Calculated values, PBEsol in VASP: substitution energy and distance to the site's neighbours for 16 palladium-doped crystals, one row per crystal.

| crystal | crystal structure | defect | substitution energy (eV) | mean distance to neighbours (Å) |
|---|---|---|---|---|
| LiNbO3 | R3c | Pd-doped, cell of 40 atoms | 9.99 | 1.9779 |
| LaAlO3 | R-3c | Pd-doped, cell of 40 atoms | 8.40 | 2.0431 |
| TiO2 | Pbcn | Pd-doped, cell of 24 atoms | 8.38 | 1.9862 |
| HfSn3O8 | Pmmm | Pd-doped, cell of 24 atoms | 4.32 | 2.0116 |
| Ba2CuClO2 | R-3m | Pd-doped, cell of 24 atoms | 1.24 | 1.9315 |
| Cu2ZnSnSe4 | I-4 | Pd-doped, cell of 32 atoms | 1.18 | 2.4394 |
| CoSi | P2_13 | Pd-doped, cell of 32 atoms | 0.83 | 2.5795 |
| Cu3SbSe4 | I-42m | Pd-doped, cell of 32 atoms | 0.32 | 2.4396 |
| GaInPt | half-Heusler | Pd-doped, cell of 24 atoms | 0.27 | 2.6656 |
| Cu3Pt | Cu3Au type | Pd-doped, cell of 32 atoms | 0.21 | 2.6329 |
| Ti6AuIr | Pm-3 | Pd-doped, cell of 32 atoms | 0.13 | 2.7822 |
| MnNiSb | half-Heusler | Pd-doped, cell of 24 atoms | 0.01 | 2.6143 |
| NiRuSi4 | P4/mmm | Pd-doped, cell of 24 atoms | -0.01 | 2.4755 |
| CoCu | NiAs type | Pd-doped, cell of 36 atoms | -0.06 | 2.5256 |
| Ag | fcc | Pd-doped, cell of 27 atoms | -0.14 | 2.8446 |
| Au | hcp | Pd-doped, cell of 36 atoms | -0.35 | 2.8653 |

I see a tendency for the substitution energy to be lower where the distance to the site's neighbours is larger. Pd-doped GaInPt and Pd-doped NiRuSi4 do not fit the trend: distance to the site's neighbours 2.6656 Å against 2.4755 Å, yet substitution energy 0.27 eV against -0.01 eV, so the substitution energy of Pd-doped GaInPt is higher. Similar distance to the site's neighbours, different substitution energy: Pd-doped LiNbO3 has 1.9779 Å and 9.99 eV, Pd-doped HfSn3O8 has 2.0116 Å and 4.32 eV. Defect energies are for neutral defects, with atoms exchanged with the pure elements.